Computed band gap and electron affinity of films with (110) faces

We report the band gap and electron affinity of 10 films with (110) faces. All values were computed with HSE06 in the unnamed plane-wave code. The crystal structures were relaxed beforehand with PBEsol.

| crystal | crystal structure | film | band gap (eV) | electron affinity (eV) |
|---|---|---|---|---|
| YSc2N3(110) | I4/mmm | 9.3 Å | 0.999 | 2.67 |
| BaSrBiCl(110) | P4/mmm | 13.2 Å | 0.838 | 2.75 |
| YNiBi(110) | half-Heusler | 9.0 Å | 0.314 | 3.20 |
| CuCl(110) | zinc blende | 11.2 Å | 3.100 | 3.47 |
| Hf2SO3(110) | – | 11 Å, S at the surface | 0.547 | 3.53 |
| TiO2(110) | I4_1/amd | 6.7 Å | 3.767 | 3.72 |
| PbS(110) | rock salt | 18.8 Å | 0.561 | 3.92 |
| TiPtGe(110) | half-Heusler | 10.5 Å | 0.386 | 4.08 |
| GaP(110) | zinc blende | 9.6 Å | 1.573 | 4.22 |
| AlP(110) | zinc blende | 5.8 Å | 1.011 | 5.06 |

We find no clear trend between the band gap and the electron affinity.